## Crystals that contain oxygen, calculated electronic permittivity, static permittivity and elastic constant C12

The electronic permittivity, static permittivity and elastic constant C12 of 15 crystals that contain oxygen in this table come from r2SCAN calculations in the unnamed code.

```
crystal,electronic relative permittivity,static relative permittivity,C12 (GPa)
SiO2 (P3_221),2.38,4.5,8.86
BeTeO4 (I-4),2.86,5.2,-10.15
SnO2 (I4_1/amd),3.77,8.9,79.15
GaCuO2 (R-3m),5.47,9.8,92.30
YCuO2 (R-3m),4.63,10.3,68.24
In2O3 (R-3c),4.47,12.1,157.56
NaNbO3 (R-3),3.75,14.1,104.31
LuNbSiGeO8 (I-4m2),4.35,15.5,74.50
ZnSnO3 (R3c),4.33,15.8,156.71
HfGeO4 (I4_1/a),4.34,16.2,182.98
SrCaO2 (P4/mmm),3.53,24.6,64.16
NaLiNb2O6 (R3),4.77,33.8,111.61
ZrO2 (P4_2/mnm),4.67,34.3,184.41
Ca2ScBiO6 (R-3),4.37,37.1,115.20
ZrO2 (P4_2/nmc),5.08,55.4,228.53
```

Elastic constant C12 ranges from −10.15 GPa for BeTeO4 to 228.53 GPa for ZrO2 (P4_2/nmc). A higher static permittivity is mostly found in crystals whose elastic constant C12 is higher. The trend fails for In2O3 against SrCaO2. Elastic constant C12: 157.56 GPa and 64.16 GPa. Static permittivity: 12.1 and 24.6. So In2O3 has the higher elastic constant C12, yet its static permittivity is lower.